**Calculated maximum gap near the Fermi level and defect formation energy of point defects in crystals that contain silicon**

For 17 point defects in crystals that contain silicon, the maximum gap near the Fermi level and defect formation energy were calculated with PBE, using GPAW. The values are given in the table below.

\begin{tabular}{lrrrr}
\hline
crystal & crystal structure & defect & max. gap near the Fermi level (eV) & defect formation energy (eV) \\
\hline
VCoSi & half-Heusler & Co-on-V antisite, cell of 24 atoms & 0.2 & 2.3 \\
Si11Ge5 & Pm & Si-on-Ge antisite (site 2 of 5), cell of 32 atoms & 0.3 & -0.1 \\
OsSi & P2\_13 & Os vacancy, cell of 31 atoms & 0.3 & 0.7 \\
SiGe & Imm2 & Si-on-Ge antisite (site 4 of 5), cell of 50 atoms & 0.4 & -0.1 \\
Si13Ge3 & Cm & H interstitial, cell of 33 atoms & 0.4 & 1.5 \\
Si2Ge & Pm & Si vacancy (site 6 of 8), cell of 23 atoms & 0.4 & 2.5 \\
Ge2SiN4 & Cc & N interstitial, cell of 29 atoms & 0.5 & 3.7 \\
TiSi5C6 & P3m1 & Ti vacancy, cell of 47 atoms & 0.9 & 4.2 \\
ZnSiO3 & Imm2 & Si-on-Zn antisite, cell of 30 atoms & 1.5 & 1.1 \\
SiGe3O8 & Immm & O vacancy (site 3 of 3), cell of 35 atoms & 1.5 & 4.3 \\
SiGeN2O & Cm & Cu interstitial, cell of 31 atoms & 1.5 & 2.9 \\
GeSiC2 & R3m & C vacancy (next to 3 Ge and 1 Si), cell of 27 atoms & 1.6 & 3.2 \\
Si3N4 & Fd-3m & Si vacancy (4-fold site), cell of 27 atoms & 2.1 & 9.1 \\
Si2GeSnO8 & C2 & O interstitial, cell of 25 atoms & 2.5 & 1.7 \\
Zr2SiGeO8 & Cmm2 & O vacancy (site 4 of 4), cell of 23 atoms & 2.5 & 4.3 \\
SiGeO4 & P2/c & Ge vacancy, cell of 23 atoms & 2.6 & 10.0 \\
SiO2 & I-42d & Si vacancy, +1\% biaxial strain in the (001) plane, cell of 23 atoms & 4.4 & 7.6 \\
\hline
\end{tabular}

- A higher defect formation energy tends to go with a larger maximum gap near the Fermi level in this table.
- An exception is found in the Ti vacancy in TiSi5C6 and the O interstitial in Si2GeSnO8: the Ti vacancy in TiSi5C6 has the higher defect formation energy of the two (4.2 eV against 1.7 eV), yet its maximum gap near the Fermi level is smaller than that of the O interstitial in Si2GeSnO8 (0.9 eV against 2.5 eV).
- Similarly, the tendency is not reproduced in the comparison of the Co-on-V antisite in VCoSi with the Si-on-Ge antisite in SiGe. Of the two, the Co-on-V antisite in VCoSi has the higher defect formation energy (2.3 eV, compared with -0.1 eV for the Si-on-Ge antisite in SiGe), while its maximum gap near the Fermi level (0.2 eV) is smaller than that of the Si-on-Ge antisite in SiGe (0.4 eV).

For the defect energies, neutral defects were assumed, and atoms were taken as exchanged with the pure elements.